# Formation energy and density of states near the Fermi level calculated for crystals of three elements

The following table gives formation energy and density of states near the Fermi level for 8 crystals of three elements. The values were obtained with PBEsol, as implemented in SIESTA.

```
crystal   structure  formation energy (eV/atom)  DOS within 0.2 eV of the Fermi level (states/eV per atom)
CaMg2Al2         Cm                       -0.06                                                      0.403
Al2Co6C      P4/mmm                       -0.24                                                      1.030
V6PdPt         Pm-3                       -0.30                                                      1.395
ScVH2          Pmmm                       -0.34                                                      0.559
HfPtSi2      Pmn2_1                       -0.71                                                      0.288
HfTa2N3       P-3m1                       -1.61                                                      0.356
Ti3CN2       I4/mmm                       -1.81                                                      0.342
Hf5CN4         R-3m                       -1.98                                                      0.280
```

Of the crystals listed, CaMg2Al2 has the highest formation energy (-0.06 eV/atom) and Hf5CN4 the lowest (-1.98 eV/atom). The density of states near the Fermi level and the formation energy tend to rise together: a higher density of states near the Fermi level usually comes with a higher formation energy. The tendency fails for V6PdPt and CaMg2Al2. Although V6PdPt has the higher density of states near the Fermi level, 1.395 states/eV per atom against 0.403 states/eV per atom, its formation energy of -0.30 eV/atom is lower than the -0.06 eV/atom of CaMg2Al2. The 3 crystals that contain nitrogen have a mean formation energy of -1.80 eV/atom. For the others, the mean is -0.33 eV/atom.